We calculated formation energy, effective hole mass, mean nearest-neighbour distance and band gap for 10 crystals that contain aluminium. The method was r2SCAN+D3(BJ). The program was VASP 6.6.1. The results are listed below.

```
crystal,formation energy (eV/atom),hole mass (mₑ),mean nearest-neighbour distance (Å),band gap (eV)
Al6Se5S (Cm),-0.85,0.5,2.406,1.6
Al8Se7S (Pm),-0.84,0.5,2.416,1.5
AlIn7S8 (Cm),-0.78,0.4,2.470,1.5
AlIn3Se4 (Cm),-0.70,0.3,2.554,1.2
Al4B4AsN7 (Pmm2),-0.69,0.4,1.606,1.6
Al7GaTe3Se3S2 (Pm),-0.68,0.3,2.462,1.3
Al6Ga2Te3Se5 (Pm),-0.62,0.4,2.498,1.3
Al2Ga6Te3Se3S2 (Pm),-0.60,0.4,2.453,1.2
AlBPN (P-6m2),-0.59,0.2,1.818,1.0
AlBAsN (P-6m2),-0.31,0.2,1.870,0.8
```

The 5 crystals that contain sulfur have a mean band gap of 1.4 eV. The others have a mean of 1.2 eV. A larger effective hole mass tends to go with a larger band gap. Al8Se7S and Al4B4AsN7 run against this tendency. The effective hole mass of Al8Se7S is larger, at 0.5 mₑ against 0.4 mₑ. Yet its band gap is smaller, at 1.5 eV against 1.6 eV.

The data do not establish that all of these crystals can be made. A number of them have only been calculated.